## Crystals that contain lead: effective hole mass and effective electron mass

The table lists the effective hole mass and effective electron mass of 15 crystals that contain lead. All values were calculated with r2SCAN in VASP 6.6.1.

```
crystal	structure	hole mass (mₑ)	electron mass (mₑ)
Cs2SnPbBr4Cl2	I4/mmm	0.13	0.19
TlPbI3	cubic perovskite	0.14	0.17
PbS	rock salt	0.15	0.17
CsRb3Pb4Br12	Im-3m	0.17	0.22
Cs2Pb2IBr5	I4/mmm	0.17	0.21
Cs2Pb2Br3Cl3	Fmmm	0.20	0.23
Cs2CdPbBr3Cl3	Pmmm	0.26	0.34
Cs3SrPb2Cl9	P-3m1	0.61	0.52
TaPbAsO6	P312	0.62	0.62
Cd2Pb3Te3Se2	Cm	0.64	0.66
TiSnPb2O6	I4mm	0.65	0.33
ZnSiPbSe4	I-4	0.76	0.55
WPb3BrClO5	Cmcm	0.84	1.87
BaZr2PbO6	Amm2	0.85	0.66
ScAlSnPbO6	R3	1.88	1.13
```

Of all crystals listed, ScAlSnPbO6 has the largest effective hole mass (1.88 mₑ). Cs2SnPbBr4Cl2 has the smallest effective hole mass (0.13 mₑ). Sorting by effective hole mass roughly sorts the crystals by effective electron mass as well. Where the effective hole mass is larger, the effective electron mass is usually larger. An example against the trend is TiSnPb2O6. Its effective hole mass of 0.65 mₑ exceeds the 0.61 mₑ of Cs3SrPb2Cl9. Its effective electron mass of 0.33 mₑ is nonetheless smaller than that of Cs3SrPb2Cl9, which is 0.52 mₑ. WPb3BrClO5 and BaZr2PbO6 are almost equal in effective hole mass. They are far apart in effective electron mass: 1.87 mₑ against 0.66 mₑ. Their values of effective hole mass are 0.84 mₑ and 0.85 mₑ.